### Results for crystals of two elements: density of states near the Fermi level, c-axis Drude plasma energy and mean nearest-neighbour distance

The table lists density of states near the Fermi level, c-axis Drude plasma energy and mean nearest-neighbour distance for 20 crystals of two elements, calculated with LDA in VASP.

| crystal | structure | DOS within 0.2 eV of the Fermi level (states/eV per atom) | c-axis Drude plasma energy (eV) | mean nearest-neighbour distance (Å) |
|---|---|---|---|---|
| NbAs | WC type | 0.21 | 2.616 | 2.60 |
| TaP | WC type | 0.15 | 2.619 | 2.51 |
| NbP | WC type | 0.26 | 2.841 | 2.52 |
| WC | WC type | 0.15 | 3.309 | 2.18 |
| HfH2 | I4/mmm | 0.16 | 4.186 | 2.02 |
| LaCu2 | P6/mmm | 0.59 | 4.412 | 2.65 |
| NiCu | R-3m | 0.80 | 4.778 | 2.44 |
| MoP | WC type | 0.38 | 6.160 | 2.43 |
| NiRu2 | P-3m1 | 1.36 | 6.333 | 2.57 |
| Al2Ni | P-3m1 | 0.39 | 6.571 | 2.43 |
| VB2 | P6/mmm | 0.39 | 6.764 | 1.90 |
| WP | WC type | 0.37 | 6.785 | 2.44 |
| TaW2 | I4/mmm | 0.36 | 6.811 | 2.73 |
| NbW2 | I4/mmm | 0.39 | 6.870 | 2.73 |
| IrW | P4/mmm | 0.43 | 6.998 | 2.74 |
| NiIr | R-3m | 1.49 | 7.485 | 2.55 |
| NbMo2 | CdI2 type | 0.53 | 8.460 | 2.73 |
| PtIr | R-3m | 1.30 | 9.080 | 2.72 |
| RhIr | R-3m | 1.10 | 9.711 | 2.68 |
| TaC2 | P6/mmm | 0.45 | 10.313 | 2.01 |

The c-axis Drude plasma energy ranges from 2.616 eV for NbAs to 10.313 eV for TaC2. As a rule, though not without exceptions, a crystal with a higher c-axis Drude plasma energy also has a higher density of states near the Fermi level. Not every pair follows this. For TaW2 the c-axis Drude plasma energy is 6.811 eV, for LaCu2 it is 4.412 eV, yet the density of states near the Fermi level of TaW2, at 0.36 states/eV per atom, is lower than the 0.59 states/eV per atom of LaCu2. NbW2 against NiCu breaks the tendency too. The c-axis Drude plasma energy of NbW2 is higher (6.870 eV vs. 4.778 eV), but its density of states near the Fermi level, 0.39 states/eV per atom, is lower than the 0.80 states/eV per atom of NiCu. Crystals that contain iridium, 4 in all, show a mean c-axis Drude plasma energy of 8.319 eV. For the others the mean is 5.614 eV.